### Formation energy and minimum direct gap of crystals of space group Cm

We calculated the formation energy and minimum direct gap of 20 crystals of space group Cm with PBEsol, using CP2K, and collected the results in the table.

| crystal | formation energy (eV/atom) | minimum direct gap (eV) |
|---|---|---|
| BiSbTe2S | -0.1990 | 0.24 |
| Al2GaSbAs2 | -0.2541 | 0.62 |
| AlGaInAs3 | -0.2716 | 0.46 |
| Cd2PbTe2Se | -0.3182 | 0.82 |
| Al3Ga2InN6 | -0.9175 | 1.79 |
| Al2B3N5 | -1.1336 | 2.92 |
| ScAl2GaN4 | -1.2669 | 3.12 |
| KYHg2Cl8 | -1.3556 | 2.03 |
| Sc2AlGaN4 | -1.3652 | 1.42 |
| Y3Sc2BN6 | -1.5165 | 0.55 |
| Ta3SbN4O4 | -1.5976 | 2.17 |
| ZrGe3O8 | -1.9505 | 2.10 |
| Ta3VN4O4 | -1.9543 | 1.56 |
| Ta2NbAsO10 | -2.3315 | 2.18 |
| Ta2NbSbO10 | -2.3642 | 2.15 |
| ZrTi2Pb3O9 | -2.4112 | 2.46 |
| Ta2NbPO10 | -2.5747 | 2.32 |
| ZrHf2Pb3O9 | -2.6196 | 2.74 |
| LaScTa2O8 | -3.2526 | 3.83 |
| ZrHf3O8 | -3.5833 | 4.97 |

The largest minimum direct gap in the table belongs to ZrHf3O8 (4.97 eV), the smallest to BiSbTe2S (0.24 eV). Compare the minimum direct gap and formation energy columns: a larger minimum direct gap tends to go with a lower formation energy. One pair that goes against it is Al2B3N5 (minimum direct gap 2.92 eV, formation energy -1.1336 eV/atom) and Ta3VN4O4 (minimum direct gap 1.56 eV, formation energy -1.9543 eV/atom). Al2B3N5 has the larger minimum direct gap, yet its formation energy is higher.